Using GPAW 26.7.0 with PBE, I obtained outward shift of the neighbours and maximum shift of a host atom for 11 silicon vacancies in crystals that contain germanium. These are listed in the table.

| crystal | crystal structure | defect | mean outward shift of neighbours (Å) | max. shift of a host atom (Å) |
|---|---|---|---|---|
| Si7Ge2C3 | Cm | Si vacancy (site 7 of 7), cell of 35 atoms | 0.3 | 0.401 |
| Si2Ge | Cm | Si vacancy (site 8 of 8), cell of 23 atoms | 0.2 | 0.880 |
| Si5GeN8 | I-4 | Si vacancy (site 1 of 2), cell of 27 atoms | 0.1 | 0.195 |
| Si4GeSnN8 | Pm | Si vacancy (site 1 of 4), cell of 27 atoms | 0.1 | 0.325 |
| Si4Ge2SnC3 | Cm | Si vacancy (site 2 of 4), cell of 29 atoms | 0.0 | 2.758 |
| Si13Ge3 | Cm | Si vacancy (site 2 of 13), cell of 31 atoms | -0.1 | 0.440 |
| SiGe2 | C2/m | Si vacancy (next to 4 Ge), cell of 23 atoms | -0.2 | 0.383 |
| Si9Ge | Cm | Si vacancy (site 7 of 9), cell of 29 atoms | -0.2 | 0.309 |
| Si4Ge | Cm | Si vacancy (site 7 of 8), cell of 29 atoms | -0.2 | 0.337 |
| Si8Ge3Sn | P3m1 | Si vacancy (site 6 of 8), cell of 35 atoms | -0.3 | 0.303 |
| Si4Ge5Sn | Cm | Si vacancy (site 2 of 4), cell of 29 atoms | -0.5 | 1.997 |

No clear connection between the outward shift of the neighbours and the maximum shift of a host atom shows up in these results. Among the entries, 4 crystals contain tin. Their mean maximum shift of a host atom comes to 1.346 Å, while the remaining crystals give 0.421 Å. Of all the crystals, the Si vacancy in Si4Ge2SnC3 has the largest maximum shift of a host atom, at 2.758 Å, and the Si vacancy in Si5GeN8 has the smallest, at 0.195 Å.